I have now computed energy above the bulk, ionisation energy and minimum direct gap for 10 sheets that contain sulfur with LDA, running VASP 6.6.1, and the results are collected in the following table.

\begin{tabular}{lrrrr}
\hline
crystal & form & energy above the bulk (J/m²) & ionisation energy (eV) & minimum direct gap (eV) \\
\hline
SnS2 & 3 layers & 0.17 & 6.75 & 1.629 \\
Sn3Se2S4 & 2 layers & 0.18 & 6.52 & 1.097 \\
PtSnS4 & 2 layers & 0.22 & 6.12 & 1.284 \\
GaS & 2 layers & 0.14 & 6.08 & 2.343 \\
Sb2S3 & 2 layers & 0.18 & 5.93 & 0.877 \\
ZrSeS & 2 layers & 0.24 & 5.91 & 1.088 \\
WMoSeS3 & single layer & 0.21 & 5.87 & 1.853 \\
PtS2 & 2 layers & 0.33 & 5.60 & 1.096 \\
WS2 & 3 layers & 0.20 & 5.38 & 1.930 \\
Bi2Te2S & 3 layers & 0.27 & 5.23 & 0.376 \\
\hline
\end{tabular}

Of the crystals in the table, SnS2 has the highest ionisation energy (6.75 eV) and Bi2Te2S the lowest ionisation energy (5.23 eV). I see a general tendency for a higher energy above the bulk to go with a lower ionisation energy. The trend fails for ZrSeS and WS2. ZrSeS leads in energy above the bulk, 0.24 J/m² to 0.20 J/m², and yet its ionisation energy of 5.91 eV is higher than the 5.38 eV of WS2. I split the table: the mean ionisation energy is 6.46 eV for the 3 crystals that contain tin and 5.71 eV for the remaining ones.